Crystals of space group P3m1 and their mean nearest-neighbour distance, Poisson's ratio, maximum zone-centre phonon frequency without LO shift and elastic constant C44

Below are mean nearest-neighbour distance, Poisson's ratio, maximum zone-centre phonon frequency without LO shift and elastic constant C44 of 8 crystals of space group P3m1, calculated with LDA using CP2K.

| crystal | mean nearest-neighbour distance (Å) | Poisson's ratio | max. phonon at Γ, no LO shift (cm⁻¹) | C44 (GPa) |
|---|---|---|---|---|
| InSbAsN | 2.328 | 0.365 | 463 | 25.3 |
| AlGa2SbP2 | 2.384 | 0.263 | 406 | 38.3 |
| Ga4TeSe2S | 2.437 | 0.254 | 317 | 8.9 |
| Al4SbAs3 | 2.465 | 0.265 | 382 | 30.8 |
| Al2GaSbAs2 | 2.468 | 0.258 | 372 | 33.8 |
| ScAlAs2 | 2.478 | 0.400 | 331 | 8.4 |
| Sn3SeS5 | 2.576 | 0.248 | 348 | 13.3 |
| Ge2SnS3 | 2.599 | 0.256 | 262 | 46.6 |

Ge2SnS3 and ScAlAs2 mark the two ends of the range in elastic constant C44, with 46.6 GPa and 8.4 GPa. Elastic constant C44 does not follow maximum zone-centre phonon frequency without LO shift in any clear way here. Split by whether they contain antimony, the crystals differ in mean elastic constant C44: 32.0 GPa for those 4, 19.3 GPa for the others.